## Calculated minimum direct gap, density and minimum optical phonon frequency for crystals of three elements

The table lists minimum direct gap, density and minimum optical phonon frequency for 12 crystals of three elements, calculated with PBE in the unnamed code.

| crystal | minimum direct gap (eV) | density (g/cm³) | min. optical phonon at Γ (cm⁻¹) |
|---|---|---|---|
| ZrPdSn (half-Heusler) | 1.015 | 8.1 | 167 |
| AlGa2N3 (P3m1) | 2.141 | 5.1 | 121 |
| Pb3TeS2 (P-3m1) | 0.624 | 7.6 | 20 |
| SiPbC2 (P3m1) | 0.616 | 7.5 | 137 |
| ScBiO3 (I4/mcm) | 1.287 | 7.5 | −206 |
| Zn3CdO4 (P3m1) | 0.214 | 5.8 | 46 |
| ZrHfO4 (P-4m2) | 4.337 | 8.1 | 50 |
| Zr2GeO6 (C2) | 4.632 | 3.0 | 67 |
| Lu4Ti3O12 (R-3) | 2.704 | 7.9 | 45 |
| CuAg3I4 (R-3m) | 0.291 | 6.7 | −39 |
| AlAsO4 (I-4) | 4.376 | 2.7 | 131 |
| ZrGe3O8 (P2/m) | 1.212 | 5.7 | 125 |

In this set, minimum direct gap shows no clear dependence on density. A negative frequency in this table is an imaginary frequency. It shows that the crystal is not stable in the structure used here.